Calculation setup: PET-OMat-S, code UPET. The table gives density and volume per atom for 8 crystals of three elements. Note on the mass column: it is determined by the formula and involves no calculation.

```
crystal   structure  mean atomic mass (u)  density (g/cm³)  volume per atom (Å³)
Na2CO3         C2/m                  17.7             2.44                 12.01
CaMg14Nb      P-6m2                  29.6             2.13                 23.10
Al2SeS       Pmn2_1                  41.2             2.70                 25.33
ZnSnO3          R3c                  46.4             6.56                 11.75
Co7SiGe        P3m1                  57.0             8.51                 11.12
Sn2SeS         R-3m                  87.1             5.49                 26.36
Zr2HfC     P6_3/mmc                  93.2             8.37                 18.49
Pb2TeSe        C2/m                 155.2             7.89                 32.66
```

In most cases, the crystal with the higher mean atomic mass also has the higher density. Pb2TeSe and Co7SiGe do not fit the tendency. The mean atomic mass of Pb2TeSe is higher (155.2 u against 57.0 u), while its density is lower (7.89 g/cm³ against 8.51 g/cm³). Pb2TeSe has the heavier atoms but is still less dense than Co7SiGe, because its atoms take up more room: 32.66 Å³ per atom against 11.12 Å³. Density is mean atomic mass over volume per atom, and the volume difference outweighs the mass difference. The highest density in the table belongs to Co7SiGe (8.51 g/cm³), the lowest to CaMg14Nb (2.13 g/cm³).